**Crystals that contain nitrogen: calculated volume per atom and band gap**

The table lists the volume per atom and band gap of 8 crystals that contain nitrogen, calculated with PBEsol in ABINIT.

| crystal | volume per atom (Å³) | band gap (eV) |
|---|---|---|
| B4P3N (P-43m) | 10.03 | 0.452 |
| Al3PN2 (P3m1) | 13.17 | 0.000 |
| Ga3AsPN (P3m1) | 17.90 | 0.000 |
| TaVN2 (P-6m2) | 9.57 | 0.000 |
| Hf2CN (P-6m2) | 11.86 | 0.000 |
| Al2BN3 (P-3m1) | 7.28 | 2.906 |
| ScBN2 (R3m) | 9.78 | 2.491 |
| B2PN (P-4m2) | 8.61 | 0.299 |

Crystals that contain boron, 4 in number, have a mean band gap of 1.537 eV, while the rest average 0.000 eV. The band gap tends to fall as the volume per atom rises across the table. Compared with TaVN2, B4P3N goes against the tendency. Its volume per atom is larger (10.03 Å³ against 9.57 Å³), but its band gap is larger (0.452 eV against 0.000 eV).